## Calculated change in volume per atom, distance to the site's neighbours and density of states near the Fermi level of point defects in crystals that contain strontium

I calculated the change in volume per atom, distance to the site's neighbours and density of states near the Fermi level of 13 point defects in crystals that contain strontium with r2SCAN in VASP and list the results in the table below.

<table>
<tr><th>crystal</th><th>crystal structure</th><th>defect</th><th>change in volume (%)</th><th>mean distance to neighbours (Å)</th><th>DOS within 0.4 eV of the Fermi level (states/eV per atom)</th></tr>
<tr><td>Sr2Cu6P5</td><td>I4/mmm</td><td>20% As</td><td>2.6</td><td>2.486</td><td>0.22</td></tr>
<tr><td>SrCuP</td><td>P6_3/mmc</td><td>25% Cd</td><td>6.1</td><td>2.411</td><td>0.23</td></tr>
<tr><td>SrRu2PbO6</td><td>Imm2</td><td>16.7% N</td><td>−0.4</td><td>1.791</td><td>0.26</td></tr>
<tr><td>SrAuSi3</td><td>I4mm</td><td>Al-doped, cell of 25 atoms</td><td>0.9</td><td>2.614</td><td>0.26</td></tr>
<tr><td>SrCu2O3</td><td>Cmmm</td><td>Au-doped, cell of 36 atoms</td><td>1.5</td><td>2.037</td><td>0.29</td></tr>
<tr><td>SrCuSb</td><td>P6_3/mmc</td><td>25% Lu</td><td>−5.4</td><td>3.083</td><td>0.32</td></tr>
<tr><td>SrPd2As2</td><td>I4/mmm</td><td>10% Ag</td><td>0.8</td><td>2.659</td><td>0.38</td></tr>
<tr><td>SrPd2Ge2</td><td>I4/mmm</td><td>25% As</td><td>−0.2</td><td>2.583</td><td>0.50</td></tr>
<tr><td>SrN2</td><td>I4/mmm</td><td>O-doped, cell of 24 atoms</td><td>0.0</td><td>1.457</td><td>0.52</td></tr>
<tr><td>SrCd</td><td>CsCl type</td><td>6.25% Zr</td><td>−3.0</td><td>3.111</td><td>0.70</td></tr>
<tr><td>SrPd5</td><td>P6/mmm</td><td>25% La</td><td>−0.2</td><td>3.344</td><td>0.79</td></tr>
<tr><td>SrIr2</td><td>I4_1/amd</td><td>12.5% La, −1% biaxial strain in the (001) plane</td><td>0.1</td><td>3.199</td><td>0.83</td></tr>
<tr><td>Sr5Mg</td><td>R32</td><td>La-doped, cell of 24 atoms</td><td>−1.9</td><td>3.986</td><td>1.26</td></tr>
</table>

In general, the distance to the site's neighbours is larger where the density of states near the Fermi level is higher, although the trend is not strict. An exception: O-doped SrN2 has a higher density of states near the Fermi level than Al-doped SrAuSi3 (0.52 states/eV per atom against 0.26 states/eV per atom), yet its distance to the site's neighbours of 1.457 Å is smaller than the 2.614 Å of Al-doped SrAuSi3. The distance to the site's neighbours ranges from 1.457 Å for O-doped SrN2 to 3.986 Å for La-doped Sr5Mg.